For 10 crystals of space group Pbam, density and volume per atom were calculated with PBE, using VASP. The table gives the results. The formula alone gives the mean atomic mass. It is not an output of the calculations.

```
crystal   mean atomic mass (u)  density (g/cm³)  volume per atom (Å³)
Hg2TeF2                  113.4              9.9                  18.9
PtS2                      86.4              8.3                  17.3
Al2Pt                     83.0              8.2                  16.8
SiBi2Te5                 135.5              6.9                  32.7
CdSb2O4                   60.0              5.7                  17.5
LiSn2                     81.5              5.5                  24.6
SiC                       20.0              3.2                  10.5
SiO2                      20.0              2.7                  12.2
Na2Te2H                   60.4              2.3                  42.8
BeS                       20.5              2.3                  14.8
```

Mostly, the volume per atom is larger in crystals whose mean atomic mass is higher. The tendency does not always hold. For Hg2TeF2, the mean atomic mass is higher than for Na2Te2H (113.4 u against 60.4 u), and still its volume per atom is smaller (18.9 Å³ against 42.8 Å³). CdSb2O4 and Na2Te2H have nearly the same mean atomic mass, 60.0 u and 60.4 u. Their volume per atom differs clearly: 17.5 Å³ against 42.8 Å³. 42.8 Å³ for Na2Te2H is the largest volume per atom listed. The smallest is 10.5 Å³, for SiC. Averaged over the 3 crystals that contain tellurium, the volume per atom comes to 31.5 Å³. Over the others it comes to 16.2 Å³.